**Calculated density, formation energy and volume per atom for crystals that contain silicon**

The table below lists the density, formation energy and volume per atom of 10 crystals that contain silicon, calculated with MS-B86bl in VASP. The mean atomic mass is not a result of the calculations. It follows directly from the chemical formula.

| crystal | density (g/cm³) | formation energy (eV/atom) | volume per atom (Å³) | mean atomic mass (u) |
|---|---|---|---|---|
| SiSn (P3m1) | 4.4 | 0.19 | 27.56 | 73 |
| SiC (P3m1) | 3.2 | −0.28 | 10.48 | 20 |
| SiSn6O8 (F-43m) | 5.1 | −1.44 | 18.78 | 58 |
| Ti2PdSi2 (P4/mbm) | 5.8 | −0.80 | 14.79 | 52 |
| NbW2Si6 (C222) | 8.5 | −0.34 | 13.72 | 70 |
| Ti2IrSi2 (P4/mbm) | 7.8 | −0.90 | 14.63 | 69 |
| TiSi (Pnma) | 4.2 | −0.74 | 14.88 | 38 |
| Ti2RuSi2 (P4/mbm) | 5.8 | −0.78 | 14.60 | 51 |
| Ti2PtSi2 (P4/mbm) | 7.8 | −0.91 | 14.74 | 69 |
| TiSi3O8 (Pmmm) | 4.1 | −2.56 | 8.69 | 22 |

For this set of crystals, the mean atomic mass neither rises nor falls consistently with the formation energy. SiSn has the highest formation energy in the table, at 0.19 eV/atom, whereas the lowest formation energy belongs to TiSi3O8, at −2.56 eV/atom.